The values in this table come from PBEsol calculations in VASP and cover the density of states near the Fermi level and work function of 19 films that contain tantalum.

<table>
<tr><th>crystal</th><th>crystal structure</th><th>film</th><th>DOS within 0.2 eV of the Fermi level (states/eV per atom)</th><th>work function (eV)</th></tr>
<tr><td>TiTaSi2(010)</td><td>P-6m2</td><td>8.7 Å</td><td>0.705</td><td>3.618</td></tr>
<tr><td>TiTaC(11-20)</td><td>P3m1</td><td>4.6 Å</td><td>0.787</td><td>3.655</td></tr>
<tr><td>TiTaC2(110)</td><td>P4/mmm</td><td>4.4 Å</td><td>0.363</td><td>3.658</td></tr>
<tr><td>TaNbC2(110)</td><td>–</td><td>11 Å, Nb at the surface</td><td>0.352</td><td>3.705</td></tr>
<tr><td>ZrTaCu(100)</td><td>I4mm</td><td>8.6 Å</td><td>1.010</td><td>3.927</td></tr>
<tr><td>Ta2CS(11-20)</td><td>R-3m</td><td>11.3 Å</td><td>0.502</td><td>4.024</td></tr>
<tr><td>TaC(110)</td><td>zinc blende</td><td>10.2 Å</td><td>0.418</td><td>4.087</td></tr>
<tr><td>TaW6(001)</td><td>C2/m</td><td>21.1 Å</td><td>0.503</td><td>4.152</td></tr>
<tr><td>TaNb2N3(010)</td><td>Amm2</td><td>7.3 Å</td><td>0.546</td><td>4.232</td></tr>
<tr><td>Ta2VC3(010)</td><td>C2/c</td><td>4.6 Å</td><td>0.551</td><td>4.302</td></tr>
<tr><td>Ta2V3Si(10-10)</td><td>P6_3/mmc</td><td>4.2 Å</td><td>1.468</td><td>4.440</td></tr>
<tr><td>TaW3Si8(010)</td><td>Cmmm</td><td>11.8 Å</td><td>0.435</td><td>4.461</td></tr>
<tr><td>TaCo2Cu(11-20)</td><td>P3m1</td><td>5.3 Å</td><td>1.153</td><td>4.480</td></tr>
<tr><td>Ta3Nb2V(010)</td><td>–</td><td>14 Å, V at the surface</td><td>1.497</td><td>4.552</td></tr>
<tr><td>TaWMo(110)</td><td>I4mm</td><td>11.2 Å</td><td>0.710</td><td>4.704</td></tr>
<tr><td>Ta2SeC(010)</td><td>Imm2</td><td>6.4 Å</td><td>0.400</td><td>4.705</td></tr>
<tr><td>TaHgS2(11-20)</td><td>R-3m</td><td>8.3 Å</td><td>0.234</td><td>4.715</td></tr>
<tr><td>TaNbIr2(101)</td><td>–</td><td>9 Å, Ta at the surface</td><td>0.861</td><td>4.835</td></tr>
<tr><td>TaNb2B6(11-20)</td><td>–</td><td>9 Å, Ta at the surface</td><td>0.287</td><td>4.855</td></tr>
</table>

The work function does not follow the density of states near the Fermi level in any clear way here. TaHgS2(11-20) marks the lower end of the density of states near the Fermi level values with 0.234 states/eV per atom, and Ta3Nb2V(010) the upper end with 1.497 states/eV per atom.